For 8 point defects in crystals that contain scandium, gap between filled and empty levels and maximum atomic spin moment were calculated with PBEsol using SIESTA. The results are given below.

| crystal | crystal structure | defect | gap between filled and empty levels (eV) | max. spin moment of an atom (μB) |
|---|---|---|---|---|
| ScGa2InO6 | P-3m1 | Zn-doped, cell of 30 atoms | 0.000 | 0.218 |
| Y2Sc4O9 | R3 | 11.1% N | 0.818 | 0.587 |
| ScInO3 | R3c | Zn-doped, cell of 40 atoms | 0.000 | 0.103 |
| Sc2ZnSnO6 | R3 | 8.33% N | 0.525 | 0.755 |
| ScAl2InO6 | R3 | Pb-doped, cell of 40 atoms | 0.035 | 0.245 |
| ScTaO4 | Cmmm | Sc vacancy, −3% biaxial strain in the (100) plane, cell of 23 atoms | 0.117 | 0.946 |
| Sc2GaInO6 | R3 | Cd-doped, cell of 40 atoms | 0.000 | 0.117 |
| LiScBi2O7 | C2 | 4.76% N | 0.354 | 1.072 |

Mean gap between filled and empty levels: 0.009 eV for the 4 crystals that contain indium, 0.454 eV for the remaining ones. A larger gap between filled and empty levels mostly goes with a larger maximum atomic spin moment in this table. Y2Sc4O9 with 11.1% N and the Sc vacancy in ScTaO4 do not follow this tendency. Y2Sc4O9 with 11.1% N has the larger gap between filled and empty levels (0.818 eV against 0.117 eV), but its maximum atomic spin moment is smaller (0.587 μB against 0.946 μB).